## Calculated substitution energy and distance to the site's neighbours for nitrogen-doped crystals

For 16 nitrogen-doped crystals, substitution energy and distance to the site's neighbours were calculated with PET-OMat-S using UPET. The results are tabulated below.

```
crystal,crystal structure,defect,substitution energy (eV),mean distance to neighbours (Å)
Li2MgSi,P-43m,"N-doped, cell of 32 atoms",0.975,3.0526
Sc3InB,Pm-3m,"N-doped, cell of 35 atoms",-4.117,2.2751
In4AsP3,Pm,"N-doped, cell of 32 atoms",1.224,2.2644
HfTiC2,R-3m,"N-doped, cell of 28 atoms",-2.290,2.2534
TiNbC2,R-3m,"N-doped, cell of 28 atoms",-1.385,2.2232
Ga3As2P,Cm,"N-doped, cell of 36 atoms",1.107,2.0829
WSeS,–,"N-doped, sheet, cell of 36 atoms",1.569,2.0453
MgZnTe2,P3m1,"N-doped, cell of 36 atoms",1.069,2.0244
NbSi2C3,P3m1,"N-doped, cell of 24 atoms",-1.675,1.9850
TaWSi2C4,P3m1,"N-doped, cell of 32 atoms",-1.546,1.9831
Al2CS,R3m,"N-doped, −2% biaxial strain in the (0001) plane, cell of 28 atoms",-2.184,1.9711
SiC,I-4m2,"N-doped, +1% biaxial strain in the (001) plane, cell of 54 atoms",-1.349,1.9284
WSiC2,P3m1,"N-doped, −0.5% biaxial strain in the (0001) plane, cell of 32 atoms",-1.624,1.9237
NbSi3C4,P3m1,"N-doped, cell of 32 atoms",-1.739,1.8898
CsFeS2,Immm,"N-doped, cell of 32 atoms",1.002,1.7155
MnB2,P6/mmm,"N-doped, cell of 24 atoms",1.982,1.5846
```

In this set, the substitution energy does not follow the distance to the site's neighbours in any clear way. The mean substitution energy is -1.724 eV for the 8 crystals that contain carbon and 0.601 eV for the remainder. The defects carry no charge, and atoms added or removed are taken from or given to the pure elements.